For this part of the report we calculated the effective hole mass and lattice parameter a of 12 crystals of space group I-42m that contain oxygen using r2SCAN in GPAW, and the results are collected in the table.

| crystal | hole mass (mₑ) | a (Å) |
|---|---|---|
| NaLaPb2O6 | 0.72 | 5.7948 |
| Ti2InAgO6 | 2.14 | 5.3623 |
| BaZrAl2O6 | 1.01 | 5.3372 |
| ZrAl2PbO6 | 0.77 | 5.2404 |
| SrTiAl2O6 | 1.06 | 5.2169 |
| SrZrAl2O6 | 1.02 | 5.2145 |
| SrHfAl2O6 | 1.01 | 5.2091 |
| ZrHf2TiO8 | 1.65 | 5.0203 |
| Hf2TiSnO8 | 1.90 | 5.0108 |
| CaZn3O4 | 1.15 | 4.7698 |
| Zn3CdO4 | 0.39 | 4.6957 |
| MgZn3O4 | 0.76 | 4.5508 |

Knowing the lattice parameter a of a crystal in this table does not tell us much about its effective hole mass. Ti2InAgO6 and BaZrAl2O6 have nearly the same lattice parameter a (5.3623 Å and 5.3372 Å), but their effective hole masses are clearly different (2.14 mₑ and 1.01 mₑ). The largest lattice parameter a we found belongs to NaLaPb2O6, at 5.7948 Å. The smallest belongs to MgZn3O4, at 4.5508 Å. For the 3 crystals in the table that contain zinc, the mean lattice parameter a comes to 4.6721 Å. For all the others it is 5.2674 Å.